Calculations with PET-MAD-S 1.6 in UPET 0.3.1 yield the Debye temperatures of 12 crystals of space group P4/mmm, which the table collects. Unlike the other columns, the mean atomic mass is taken from the formula, not from the calculations.

```
crystal    mean atomic mass (u)  elastic Debye temperature (K)
Na2TiMoO6                    29                            730
Y2Sc5GaN8                    37                            746
K2TaVO6                      41                            690
InAlN2                       42                            701
CuGePF                       47                            392
NbAl6W                       55                            509
TaMoC2                       75                            487
TiRu2Mo                      86                            371
NbPtRu2                     123                            440
AuPd                        152                            207
NbW3                        161                            328
TlPt5Pb                     198                            182
```

- The Debye temperature ranges from 182 K for TlPt5Pb to 746 K for Y2Sc5GaN8.
- A higher mean atomic mass is, for the most part, accompanied by a lower Debye temperature.
- The tendency does not hold for TaMoC2 and CuGePF. Although TaMoC2 has a higher mean atomic mass (75 u, compared with 47 u), its Debye temperature is higher: 487 K against 392 K.